Here are calculated values for 10 crystals that contain germanium, covering mean nearest-neighbour distance and density, obtained with PBE using VASP.

\begin{tabular}{lrrr}
\hline
crystal & structure & mean nearest-neighbour distance (Å) & density (g/cm³) \\
\hline
PtIrGe2 & Pmc2\_1 & 2.492 & 13.498 \\
CaRu2Ge2 & I4/mmm & 2.616 & 6.971 \\
ZnIn2GeO6 & R-3 & 1.993 & 6.628 \\
Hf2Ge3Sn & I-4m2 & 2.647 & 6.606 \\
SiGe6Pb & Amm2 & 2.523 & 5.446 \\
Si2Ge2SnC & Imm2 & 2.132 & 4.693 \\
ZnGeAsP & R3m & 2.409 & 4.548 \\
Si3Ge2C5 & P3m1 & 1.918 & 4.306 \\
Zr2Si3GeN8 & Pm & 1.810 & 4.131 \\
Ge3SnO8 & P3m1 & 1.747 & 2.776 \\
\hline
\end{tabular}

- Of all the entries, PtIrGe2 shows the highest density (13.498 g/cm³) and Ge3SnO8 the lowest (2.776 g/cm³).
- As a rough rule in this table, the mean nearest-neighbour distance is larger for crystals whose density is higher, although not every pair follows it.
- This does not hold for PtIrGe2 and Hf2Ge3Sn: the density of PtIrGe2 is higher (13.498 g/cm³ compared with 6.606 g/cm³), but its mean nearest-neighbour distance is smaller, 2.492 Å against 2.647 Å.
- ZnIn2GeO6 and Hf2Ge3Sn have nearly the same density (6.628 g/cm³ and 6.606 g/cm³), yet their mean nearest-neighbour distance differs clearly, at 1.993 Å and 2.647 Å.

As with any calculation of this kind, it remains open whether all of these crystals can be made, and some of them exist only on paper.